The density of states near the Fermi level and formation energy shown for the following 9 crystals of space group I4mm that contain nitrogen were obtained by calculation, with PBE as the method and VASP as the code. Mean atomic masses are derived from the formulas and are not outputs of the calculations.

```
crystal     DOS within 0.2 eV of the Fermi level (states/eV per atom)  formation energy (eV/atom)  mean atomic mass (u)
Hf2Nb2MoN5                                                      0.409                     -1.1534                    71
HfNbCrN3                                                        0.393                     -1.0765                    61
HfTi2CN2                                                        0.332                     -1.4948                    52
Zr2HfCN2                                                        0.264                     -1.5267                    67
Zr2Nb3C2N3                                                      0.375                     -1.0691                    53
ZrHf3CN3                                                        0.269                     -1.6146                    85
Zr2V3C2N3                                                       0.698                     -0.9043                    40
CrWN2                                                           0.593                     -0.0377                    66
Zr2Ta3C2N3                                                      0.338                     -1.0256                    79
```

The highest formation energy in the table belongs to CrWN2, at -0.0377 eV/atom, and the lowest to ZrHf3CN3, at -1.6146 eV/atom. In most cases, a crystal whose density of states near the Fermi level is higher also has a higher formation energy. The trend does not hold for Hf2Nb2MoN5 and Zr2Ta3C2N3. Although Hf2Nb2MoN5 has a higher density of states near the Fermi level (0.409 states/eV per atom versus 0.338 states/eV per atom), its formation energy is lower, at -1.1534 eV/atom compared with -1.0256 eV/atom.